For a first look at crystals that contain magnesium, the table shows the bulk modulus and transverse speed of sound of 13 of them, as calculated with MACE-MPA-0 in MACE. You do not need a calculation for the mean atomic mass: it comes straight from the formula.

| crystal | mean atomic mass (u) | bulk modulus (GPa) | transverse speed of sound (km/s) |
|---|---|---|---|
| Mg2FeB6 (C2/m) | 18.8 | 188.0 | 5.792 |
| Mg2Fe3Co3C2 (P-4m2) | 41.7 | 165.9 | 3.625 |
| MgGeO3 (R32) | 29.0 | 164.9 | 4.389 |
| MgHfTa2O8 (P2) | 57.7 | 158.2 | 2.975 |
| Mg6CdO7 (R-3m) | 26.4 | 146.4 | 4.667 |
| MgBi2O6 (P-42_1m) | 59.8 | 108.0 | 2.505 |
| MgTa2O6 (C2/m) | 53.6 | 106.9 | 2.681 |
| MgAl7 (P-6m2) | 26.6 | 70.6 | 2.549 |
| Mg2ZnCdSe4 (R-3m) | 67.8 | 63.5 | 2.271 |
| LiMg3Au2 (P-3m1) | 79.0 | 56.6 | 1.924 |
| Mg2Zn3CdTe2Se4 (Cm) | 77.4 | 44.5 | 1.974 |
| MgZnAlCuTe4 (I-4) | 86.3 | 44.2 | 1.943 |
| Mg4CdTe5 (R3m) | 84.8 | 34.1 | 1.697 |

Of all the crystals in the table, Mg2FeB6 has the highest bulk modulus, 188.0 GPa, and Mg4CdTe5 has the lowest, 34.1 GPa. There is a tendency here: a higher transverse speed of sound usually goes along with a higher bulk modulus. The trend is not followed by Mg6CdO7 and Mg2Fe3Co3C2. The transverse speed of sound of Mg6CdO7 is higher (4.667 km/s, against 3.625 km/s for Mg2Fe3Co3C2), while the bulk modulus of Mg6CdO7, at 146.4 GPa, is lower than the 165.9 GPa of Mg2Fe3Co3C2.